**Calculated volume per atom and density of crystals of space group R-3m**

The following table reports calculated volume per atom and density for 9 crystals of space group R-3m, obtained with PBE in VASP. The mean atomic mass is included for reference and is fixed by the formula, independent of the calculations.

```
crystal,volume per atom (Å³),mean atomic mass (u),density (g/cm³)
KP3,34.07,33.00,1.61
Hf8C4N3,12.95,101.20,12.98
SiCl,19.22,31.77,2.74
SiBi2Te5,30.49,135.51,7.38
NaLiCl2,19.94,25.21,2.10
Y2Se,28.05,85.59,5.07
Na2P3,20.57,27.78,2.24
ZrB3Se2,17.73,46.93,4.40
WGe,15.81,128.24,13.47
```

The density and the mean atomic mass are positively correlated: where the density is higher, the mean atomic mass is usually higher too. Comparing Na2P3 and KP3 shows a deviation from this behaviour, since Na2P3 combines a higher density (2.24 g/cm³ against 1.61 g/cm³) with a mean atomic mass that is lower (27.78 u against 33.00 u). Although the atoms in KP3 are heavier than those in Na2P3, each occupies more space, 34.07 Å³ compared with 20.57 Å³. Density being mean atomic mass over volume per atom, this larger volume is what makes KP3 the less dense crystal. Among the crystals considered, WGe has the highest density (13.47 g/cm³), whereas KP3 has the lowest density (1.61 g/cm³).